Cadmium-doped crystals: substitution energy and density of states near the Fermi level

This table holds calculated values of the substitution energy and density of states near the Fermi level for 11 cadmium-doped crystals. The calculations were done in Quantum ESPRESSO at the PBEsol level.

```
crystal	crystal structure	defect	substitution energy (eV)	DOS within 0.4 eV of the Fermi level (states/eV per atom)
Ga4PN3	P3m1	Cd-doped, cell of 32 atoms	0.99	0.056
GaPd5As	P4/mmm	Cd-doped, cell of 28 atoms	0.81	0.216
Al3Cu2Ir	Cmmm	Cd-doped, cell of 24 atoms	0.85	0.242
NaCu2	cubic Laves	Cd-doped, cell of 24 atoms	-0.22	0.292
InAg3	Cu3Au type	Cd-doped, cell of 32 atoms	-0.07	0.301
Ta2AlC	P6_3/mmc	Cd-doped, cell of 32 atoms	0.99	0.327
Ti4O5	I4/m	Cd-doped, cell of 36 atoms	4.76	0.408
AlGaMo6	Pm-3	Cd-doped, cell of 32 atoms	2.12	0.444
Ti4C3	R-3m	Cd-doped, cell of 28 atoms	2.96	0.576
Cr2AlB2	Cmmm	Cd-doped, +1% biaxial strain in the (100) plane, cell of 25 atoms	2.30	0.598
Nb3Bi	Pm-3n	Cd-doped, cell of 32 atoms	1.10	0.966
```

Among these crystals, Cd-doped Nb3Bi has the highest density of states near the Fermi level, at 0.966 states/eV per atom, and Cd-doped Ga4PN3 the lowest density of states near the Fermi level, at 0.056 states/eV per atom. There is a general tendency for the density of states near the Fermi level to be higher in crystals whose substitution energy is higher. An exception appears with Cd-doped Ti4O5 and Cd-doped Nb3Bi. The density of states near the Fermi level of Cd-doped Ti4O5 is lower (0.408 states/eV per atom, against 0.966 states/eV per atom for Cd-doped Nb3Bi), even though Cd-doped Ti4O5 has the higher substitution energy (4.76 eV, against 1.10 eV). If we separate out the 3 crystals that contain gallium, their density of states near the Fermi level averages 0.239 states/eV per atom. For the rest, the average is 0.464 states/eV per atom.